For this report I calculated the lattice parameter a and maximum atomic spin moment of 11 crystals with the spinel structure with PBE+U, using VASP 6.6.1, and the results are collected in the table. Unlike the other columns, the mean atomic mass comes from the formula and not from the calculations.

```
crystal  a (Å)  mean atomic mass (u)  max. spin moment of an atom (μB)
MnRh2O4  8.725                    46                              4.56
Mn2InO4  8.918                    41                              4.37
Fe2RhO4  8.686                    40                              4.21
MnGa2O4  8.583                    37                              4.58
Ni2CuO4  8.282                    35                              1.47
ZnFe2O4  8.539                    34                              4.30
FeNi2O4  8.361                    34                              4.18
AlFe2O4  8.344                    29                              4.14
BeCo2O4  7.730                    27                              0.00
Al2CuO4  8.149                    26                              0.56
MnAl2O4  8.300                    25                              4.57
```

Crystals with a larger lattice parameter a mostly have a larger maximum atomic spin moment as well, though this is a tendency and not a strict rule. I noticed at least one case that does not fit. With 8.686 Å, the lattice parameter a of Fe2RhO4 is larger than the 8.300 Å of MnAl2O4, but the maximum atomic spin moment of Fe2RhO4 is smaller, at 4.21 μB against 4.57 μB. The comparison of Mn2InO4 with MnGa2O4 breaks the tendency too: Mn2InO4 has a larger lattice parameter a, 8.918 Å rather than 8.583 Å, but a maximum atomic spin moment that is smaller, 4.37 μB rather than 4.58 μB. A similar lattice parameter a does not mean a similar maximum atomic spin moment here. Ni2CuO4 and MnAl2O4 have lattice parameters a of 8.282 Å and 8.300 Å, but maximum atomic spin moments of 1.47 μB and 4.57 μB. I found the largest maximum atomic spin moment for MnGa2O4, at 4.58 μB, while the smallest belongs to BeCo2O4, at 0.00 μB.